Calculated elastic constant C11, volume per atom and elastic constant C44 of crystals of space group Im-3m

We calculated the elastic constant C11, volume per atom and elastic constant C44 of 11 crystals of space group Im-3m with PET-MAD-S 1.6, using UPET, and collected the results in the table.

| crystal | C11 (GPa) | volume per atom (Å³) | C44 (GPa) |
|---|---|---|---|
| NbV3Rh12 | 369 | 13.7 | 172 |
| ZrV3Rh12 | 358 | 13.9 | 165 |
| Ta3W5 | 300 | 16.6 | 85 |
| Ga3Ir4Si | 205 | 13.6 | 72 |
| Ti3W5 | 274 | 16.0 | 69 |
| Ta7Nb | 158 | 18.2 | 44 |
| Lu3ScAg4 | 103 | 21.5 | 43 |
| Li3Mg5 | 36 | 20.8 | 34 |
| Ti7Nb | 71 | 17.4 | 33 |
| Li7Mg | 16 | 21.1 | 12 |
| Cs3RbCl4 | 39 | 34.5 | 10 |

The largest volume per atom in the table belongs to Cs3RbCl4 (34.5 Å³), the smallest to Ga3Ir4Si (13.6 Å³). Where the elastic constant C44 is higher, the volume per atom is usually smaller. An exception is ZrV3Rh12: its elastic constant C44 is higher than that of Ga3Ir4Si (165 GPa against 72 GPa), yet its volume per atom is larger (13.9 Å³ against 13.6 Å³). The same happens with Lu3ScAg4 and Ti7Nb: the elastic constant C44 of Lu3ScAg4 is higher (43 GPa against 33 GPa), but its volume per atom of 21.5 Å³ is larger than the 17.4 Å³ of Ti7Nb.